We calculated the volumes per atom of 7 crystals of space group P3_121. The method was PBEsol, and the program was VASP 6.6.1. The mean atomic mass in the table comes from the formula alone. No calculation was needed for it.

| crystal | volume per atom (Å³) | mean atomic mass (u) |
|---|---|---|
| Sr | 51.9 | 88 |
| Ca | 40.2 | 40 |
| S | 24.9 | 32 |
| Li | 18.7 | 7 |
| I | 42.7 | 127 |
| Cu | 11.4 | 64 |
| B | 6.6 | 11 |

Crystals with a larger volume per atom tend to have a higher mean atomic mass. The trend is not strict. Compare S with Cu. The volume per atom is 24.9 Å³ for S and 11.4 Å³ for Cu. The mean atomic mass, however, is 32 u for S and 64 u for Cu, so that of S is lower.